Crystals of space group P4/mmm compared by Poisson's ratio and bulk modulus

We report here the Poisson's ratio and bulk modulus of 11 crystals of space group P4/mmm. Each value comes from a PBEsol calculation run in VASP 6.6.1.

| crystal | Poisson's ratio | bulk modulus (GPa) |
|---|---|---|
| Zr2CO | 0.25 | 236.80 |
| TaAu | 0.33 | 219.48 |
| Ta3AlRu2 | 0.32 | 203.12 |
| AuPd | 0.38 | 190.29 |
| MnAl2Ni3 | 0.34 | 171.38 |
| Li5MoP2N | 0.23 | 87.62 |
| LaPbS2 | 0.34 | 69.79 |
| InCuSn2 | 0.45 | 62.55 |
| CaPbS2 | 0.26 | 60.86 |
| SrLa | 0.31 | 20.26 |
| K2BrF | 0.27 | 19.09 |

Comparing the bulk modulus with the Poisson's ratio across the table reveals no consistent pattern.